Crystals of the Cu3Au type: lattice parameter a and elastic constant C12

This section reports calculated lattice parameter a and elastic constant C12 for 11 crystals of the Cu3Au type. All values come from r2SCAN calculations carried out in the unnamed plane-wave code.

```
crystal  a (Å)  C12 (GPa)
LuMg3     4.59       43.5
AuSn3     4.60       64.5
Cd3Ni     4.12       82.3
Ti3Zn     4.00       84.0
Cd3Pd     4.20       86.7
Ti3Ag     4.08      104.5
Zn3Mo     3.83      107.8
Cu3Au     3.73      141.2
ThPt3     4.22      152.3
NbRh3     3.87      195.7
VRu3      3.78      235.7
```

On balance, a higher elastic constant C12 goes with a smaller lattice parameter a in this set. ThPt3 and Ti3Zn illustrate an exception: the elastic constant C12 of ThPt3 (152.3 GPa) is higher than that of Ti3Zn (84.0 GPa), but the lattice parameter a of ThPt3 (4.22 Å) is larger than that of Ti3Zn (4.00 Å). At 235.7 GPa, the elastic constant C12 of VRu3 exceeds that of every other entry, and at 43.5 GPa, the elastic constant C12 of LuMg3 is below all the rest.